Listed are 14 crystals of space group P4/mmm with their minimum direct gaps, as calculated by HSEsol in VASP 6.6.1. Structures relaxed previously with PBEsol were used for these calculations. The mean atomic mass is not a result of the calculations but follows from the formula.

| crystal | minimum direct gap (eV) | mean atomic mass (u) |
|---|---|---|
| LaYN2 | 0.3 | 63.96 |
| K4NiPtH4 | 0.9 | 41.42 |
| Tl2BrF | 1.9 | 126.92 |
| ScInN2 | 2.0 | 46.95 |
| Sr2TiPbO6 | 2.3 | 52.63 |
| BaTi2SnO6 | 2.5 | 44.78 |
| BaSn2PbO6 | 3.4 | 67.79 |
| BaZrAl2O6 | 3.5 | 37.85 |
| KLaSn2O6 | 3.6 | 51.14 |
| Li4BN2Cl | 3.7 | 12.75 |
| Rb2ScAgCl6 | 3.7 | 53.65 |
| SrZrAl2O6 | 3.7 | 32.88 |
| Ba2HfTiO6 | 3.9 | 59.70 |
| ZrHfO4 | 5.0 | 55.62 |

Within this set, the mean atomic mass cannot be inferred from the minimum direct gap, as no clear relation between them is seen. The largest minimum direct gap in the table is found for ZrHfO4 (5.0 eV), the smallest for LaYN2 (0.3 eV). The 3 crystals that contain zirconium have a mean minimum direct gap of 4.1 eV, the others one of 2.6 eV.